Calculated bulk modulus, Poisson's ratio, longitudinal speed of sound and minimum optical phonon frequency for crystals that contain oxygen

This table lists the bulk modulus, Poisson's ratio, longitudinal speed of sound and minimum optical phonon frequency of 10 crystals that contain oxygen. All values were calculated with MACE-MPA-0 in MACE.

```json
[
  {"crystal": "MgCdSn2O4 (Pm)", "bulk modulus (GPa)": 48.8, "Poisson's ratio": 0.36, "longitudinal speed of sound (km/s)": 3.55, "min. optical phonon at Γ (cm⁻¹)": 51.04},
  {"crystal": "Li6PbO5 (I4mm)", "bulk modulus (GPa)": 84.3, "Poisson's ratio": 0.28, "longitudinal speed of sound (km/s)": 5.70, "min. optical phonon at Γ (cm⁻¹)": -168.35},
  {"crystal": "NaLiMn2O4 (P2/m)", "bulk modulus (GPa)": 104.2, "Poisson's ratio": 0.26, "longitudinal speed of sound (km/s)": 6.81, "min. optical phonon at Γ (cm⁻¹)": 88.45},
  {"crystal": "HfTi2NbO8 (Imm2)", "bulk modulus (GPa)": 166.7, "Poisson's ratio": 0.31, "longitudinal speed of sound (km/s)": 6.74, "min. optical phonon at Γ (cm⁻¹)": 60.78},
  {"crystal": "WMoO6 (Cmmm)", "bulk modulus (GPa)": 155.2, "Poisson's ratio": 0.25, "longitudinal speed of sound (km/s)": 7.45, "min. optical phonon at Γ (cm⁻¹)": -192.33},
  {"crystal": "IrWO5 (Amm2)", "bulk modulus (GPa)": 159.4, "Poisson's ratio": 0.35, "longitudinal speed of sound (km/s)": 5.42, "min. optical phonon at Γ (cm⁻¹)": 68.27},
  {"crystal": "CaZr2PbO6 (Cmmm)", "bulk modulus (GPa)": 150.3, "Poisson's ratio": 0.28, "longitudinal speed of sound (km/s)": 6.39, "min. optical phonon at Γ (cm⁻¹)": -112.61},
  {"crystal": "MgAs2O6 (P-42_1m)", "bulk modulus (GPa)": 141.3, "Poisson's ratio": 0.26, "longitudinal speed of sound (km/s)": 7.19, "min. optical phonon at Γ (cm⁻¹)": 113.84},
  {"crystal": "Mg2ZnCuO4 (Amm2)", "bulk modulus (GPa)": 106.8, "Poisson's ratio": 0.38, "longitudinal speed of sound (km/s)": 6.03, "min. optical phonon at Γ (cm⁻¹)": 59.53},
  {"crystal": "LuY3Si6N8O6 (Cm)", "bulk modulus (GPa)": 167.5, "Poisson's ratio": 0.27, "longitudinal speed of sound (km/s)": 7.81, "min. optical phonon at Γ (cm⁻¹)": 64.04}
]
```

Of all crystals here, MgAs2O6 has the highest minimum optical phonon frequency: 113.84 cm⁻¹. WMoO6 has the lowest minimum optical phonon frequency: −192.33 cm⁻¹. In this table, the minimum optical phonon frequency and the longitudinal speed of sound show no clear relation. The 3 crystals that contain magnesium have a mean minimum optical phonon frequency of 74.80 cm⁻¹. For the others the mean is −27.39 cm⁻¹.

In the phonon table, watch for negative numbers. Each one stands for an imaginary frequency. If any appear, the structure is not stable in this form. A calculated crystal is not always a real one. Calculations of this kind do not show whether all of these can be made, and some exist only on paper.